We calculated the volume per atom, density and band gap of 9 crystals of three elements. The method was PBE+D3(BJ), and the program was CP2K 2026.2. The results are in the table. The mean atomic mass came from the formula alone, not from the calculations.

\begin{tabular}{lrrrr}
\hline
crystal & mean atomic mass (u) & volume per atom (Å³) & density (g/cm³) & band gap (eV) \\
\hline
BaClF (P4/nmm) & 63.93 & 23.47 & 4.5 & 5.404 \\
ZnSO4 (F-43m) & 26.91 & 20.41 & 2.2 & 4.017 \\
Sn3Se5S (R3) & 87.01 & 25.26 & 5.7 & 0.309 \\
Al2GaSb3 (P3m1) & 81.49 & 29.27 & 4.6 & 0.554 \\
Ga2SeS (P-3m1) & 62.62 & 23.03 & 4.5 & 1.052 \\
MgB2F8 (P-3m1) & 17.99 & 12.25 & 2.4 & 7.957 \\
AgAu2Sn (F-43m) & 155.13 & 18.91 & 13.6 & 0.000 \\
InBSb2 (P3m1) & 92.29 & 25.71 & 6.0 & 0.000 \\
Ga2AsN (R3m) & 57.09 & 17.03 & 5.6 & 0.000 \\
\hline
\end{tabular}

We saw a tendency in the table. Where the density was higher, the band gap was mostly smaller. An exception appeared with BaClF. Its density of 4.5 g/cm³ exceeded the 2.2 g/cm³ of ZnSO4. Its band gap of 5.404 eV was nonetheless larger than that of ZnSO4, which was 4.017 eV.